This table covers 7 point defects in crystals that contain silicon. For each it gives maximum shift of a host atom and defect formation energy, as calculated with PBEsol using VASP.

| crystal | crystal structure | defect | max. shift of a host atom (Å) | defect formation energy (eV) |
|---|---|---|---|---|
| Ge2SiN4 | Cc | N vacancy (site 3 of 4), cell of 27 atoms | 0.3 | 3.37 |
| CaLi2SiO4 | I-42m | Ca-on-Li antisite, cell of 32 atoms | 0.2 | 3.17 |
| Ru4Si3Ge | R3 | Ru-on-Ge antisite, cell of 32 atoms | 0.2 | 2.22 |
| Li2Si2O5 | Ccc2 | Si interstitial, cell of 37 atoms | 1.0 | 4.70 |
| Si11Sn | Cm | Si vacancy (site 3 of 11), cell of 23 atoms | 0.9 | 2.45 |
| Si | R-3m | Cu interstitial, −2% biaxial strain in the (111) plane, cell of 33 atoms | 0.1 | 1.30 |
| ScInSi2O7 | C2 | In interstitial, cell of 34 atoms | 0.7 | 4.33 |

The maximum shift of a host atom is largest for the Si interstitial in Li2Si2O5 (1.0 Å) and smallest for the Cu interstitial in Si (0.1 Å). A higher defect formation energy goes with a larger maximum shift of a host atom in most cases here. Not every pair fits. For the N vacancy in Ge2SiN4 the defect formation energy is 3.37 eV, for the Si vacancy in Si11Sn it is 2.45 eV, so the N vacancy in Ge2SiN4 has the higher defect formation energy. Its maximum shift of a host atom, 0.3 Å, is still smaller than that of the Si vacancy in Si11Sn, 0.9 Å. All defects here are neutral. The energies refer to exchange of atoms with the pure elements.